Data set of mean nearest-neighbour distance, density and band gap for crystals that contain lithium

Here you will find calculated values of the mean nearest-neighbour distance, density and band gap for 9 crystals that contain lithium. The calculations were done with r2SCAN in the unnamed plane-wave code.

| crystal | mean nearest-neighbour distance (Å) | density (g/cm³) | band gap (eV) |
|---|---|---|---|
| Sr2LiReO6 (P4/mmm) | 2.067 | 6.3 | 0.3 |
| LiInO (P4/mmm) | 2.152 | 5.7 | 0.0 |
| LiAlS2 (P6_3/mmc) | 2.296 | 2.1 | 2.4 |
| LiTaInP3 (Ama2) | 2.457 | 4.8 | 0.0 |
| LiSn2As2 (R-3m) | 2.720 | 5.5 | 0.0 |
| LiBiS2 (R-3m) | 2.762 | 5.4 | 1.8 |
| LiLuRhSb (F-43m) | 2.827 | 9.7 | 0.8 |
| LiAg2Sn (P4/mmm) | 2.937 | 7.8 | 0.0 |
| LiY6Al (P-6m2) | 3.327 | 4.1 | 0.0 |

The mean nearest-neighbour distance ranges from 2.067 Å for Sr2LiReO6 to 3.327 Å for LiY6Al. In this table, the mean nearest-neighbour distance and the band gap show no clear relation to each other.